Maximum shift of a host atom and outward shift of the neighbours of boron vacancies

For 15 boron vacancies, the maximum shift of a host atom and outward shift of the neighbours were calculated with MACE-MPA-0, using MACE. The results are given in the following table.

```
crystal  crystal structure                                                                  defect  max. shift of a host atom (Å)  mean outward shift of neighbours (Å)
GaInBP3               P3m1                                             B vacancy, cell of 23 atoms                          0.291                                −0.291
BP             zinc blende                                             B vacancy, cell of 31 atoms                          0.110                                −0.110
BAs                  I-4m2    B vacancy, −0.8% biaxial strain in the (001) plane, cell of 31 atoms                          0.093                                −0.092
B2AsP                P-4m2                                             B vacancy, cell of 31 atoms                          0.169                                −0.082
Fe2WB3                Amm2                               B vacancy (site 2 of 4), cell of 35 atoms                          0.107                                −0.074
B3AsP2                P3m1                      B vacancy (next to 1 As and 3 P), cell of 23 atoms                          0.148                                −0.071
LaBN2                  P-1                               B vacancy (site 1 of 3), cell of 23 atoms                          0.763                                −0.060
CrFeB4               P-6m2                               B vacancy (site 1 of 2), cell of 23 atoms                          0.085                                −0.035
Ni2B                I4/mcm                                             B vacancy, cell of 23 atoms                          0.038                                −0.009
TaB2                P6/mmm  B vacancy, +0.75% biaxial strain in the (0001) plane, cell of 23 atoms                          0.047                                 0.007
LaPbB12             P4/mmm                               B vacancy (site 1 of 3), cell of 27 atoms                          0.103                                 0.043
Al2FeB6               C2/m                               B vacancy (site 1 of 3), cell of 26 atoms                          0.304                                 0.053
NbBO4             I4_1/amd                                             B vacancy, cell of 35 atoms                          0.140                                 0.114
BN                wurtzite   B vacancy, +1.5% biaxial strain in the (0001) plane, cell of 47 atoms                          0.185                                 0.162
AlB3N4                Amm2                               B vacancy (site 1 of 2), cell of 47 atoms                          0.278                                 0.245
```

The maximum shift of a host atom does not follow the outward shift of the neighbours in any evident way here. Of all entries, the B vacancy in LaBN2 has the largest maximum shift of a host atom (0.763 Å) and the B vacancy in Ni2B the smallest (0.038 Å).